Below are 10 crystals that contain lanthanum with their minimum direct gap and formation energy. The values come from calculations with PBEsol, run in VASP. The mean atomic mass is not a calculated result. It follows from the formula.

| crystal | structure | mean atomic mass (u) | minimum direct gap (eV) | formation energy (eV/atom) |
|---|---|---|---|---|
| LaScAl2O6 | P4/mmm | 33.38 | 2.19 | -3.2101 |
| La2NbVO8 | I-4 | 45.80 | 3.20 | -3.1694 |
| LaFeO3 | R-3c | 48.55 | 0.44 | -2.5122 |
| LaPS4 | I-4 | 49.69 | 1.97 | -1.0568 |
| Ca3LaTa3O12 | R3m | 52.31 | 3.12 | -3.1254 |
| La2ZrZnO6 | Fm-3m | 53.04 | 2.18 | -2.9274 |
| CaLa2HfO6 | P2_1/c | 59.24 | 4.50 | -3.5269 |
| LaTaO4 | Pmn2_1 | 63.98 | 4.26 | -3.1118 |
| La2ZrPbO6 | I-42m | 67.22 | 1.28 | -2.5900 |
| RbLaSeO | Pmm2 | 79.84 | 1.10 | -1.9909 |

The minimum direct gap is largest for CaLa2HfO6 (4.50 eV) and smallest for LaFeO3 (0.44 eV). Crystals with a higher formation energy mostly have a smaller minimum direct gap. LaTaO4 and LaScAl2O6 go against this. The formation energy of LaTaO4 is higher, -3.1118 eV/atom against -3.2101 eV/atom. Yet its minimum direct gap is larger, 4.26 eV against 2.19 eV.